# Electron affinity, ionisation energy and minimum direct gap of films that contain oxygen: calculated values

For 20 films that contain oxygen, I calculated the electron affinity, ionisation energy and minimum direct gap with HSE06@PBE in GPAW. The results are in the table below. The structures were not relaxed in these calculations but had been relaxed with PBEsol before.

\begin{tabular}{lrrrrr}
\hline
crystal & crystal structure & film & electron affinity (eV) & ionisation energy (eV) & minimum direct gap (eV) \\
\hline
BeO(11-20) & wurtzite & 8.1 Å & 1.06 & 8.67 & 7.61 \\
SiO2(100) & P4\_12\_12 & 7.6 Å & 1.82 & 9.39 & 7.57 \\
HfO2(100) & rutile & 9.6 Å & 2.84 & 8.95 & 6.17 \\
Na2SO4(010) & Fddd & 12.2 Å & 1.68 & 7.81 & 6.13 \\
ZrO2(010) & Pca2\_1 & 15.2 Å & 3.01 & 8.22 & 5.28 \\
Ta2O5(100) & Pmmn & 7.7 Å & 3.18 & 7.65 & 5.20 \\
LiNbO3(11-20) & R3c & 10.3 Å & 3.08 & 8.13 & 5.05 \\
MgTaNbO6(100) & P-42\_1m & 9.5 Å & 4.35 & 9.22 & 4.87 \\
MgSnO3(0001) & R-3 & 4.7 Å & 2.16 & 6.90 & 4.86 \\
Y2O3(11-20) & P-3m1 & 3.6 Å & 1.51 & 5.75 & 4.56 \\
SiGeN2O(001) & P2\_1 & 9.6 Å & 3.30 & 7.44 & 4.41 \\
NaHO(010) & P2\_1/m & 8.4 Å & 1.34 & 5.65 & 4.34 \\
BaSrO4(100) & Pmn2\_1 & 10.1 Å & 0.76 & 4.71 & 3.95 \\
Y2SO2(11-20) & P-3m1 & 7.5 Å & 1.54 & 5.30 & 3.86 \\
ZrHfO4(001) & P2\_1 & 10.5 Å & 1.30 & 4.99 & 3.68 \\
AlBiO3(11-20) & R3c & 10.7 Å & 3.46 & 6.76 & 3.42 \\
AlInO3(11-20) & R3c & 10.3 Å & 4.47 & 7.85 & 3.38 \\
SrSnO2(010) & P2\_1/m & 6.6 Å & 1.59 & 4.61 & 3.37 \\
Na2O(111) & antifluorite & 12.8 Å & 1.32 & 4.35 & 3.03 \\
Hf2SeO3(100) & – & 10 Å, Se at the surface & 4.40 & 6.14 & 1.73 \\
\hline
\end{tabular}

The minimum direct gap and the ionisation energy tend to rise together: crystals with a larger minimum direct gap mostly show a higher ionisation energy. For Y2O3(11-20) and AlInO3(11-20) the tendency is reversed. The minimum direct gap is 4.56 eV for Y2O3(11-20) and 3.38 eV for AlInO3(11-20), while the ionisation energy is 5.75 eV and 7.85 eV, so that the ionisation energy of Y2O3(11-20) is lower despite its larger minimum direct gap. The minimum direct gap ranges from 1.73 eV for Hf2SeO3(100) to 7.61 eV for BeO(11-20). The minimum direct gap is 4.87 eV for MgTaNbO6(100) and 4.86 eV for MgSnO3(0001), practically the same. The ionisation energy, by contrast, is 9.22 eV and 6.90 eV respectively.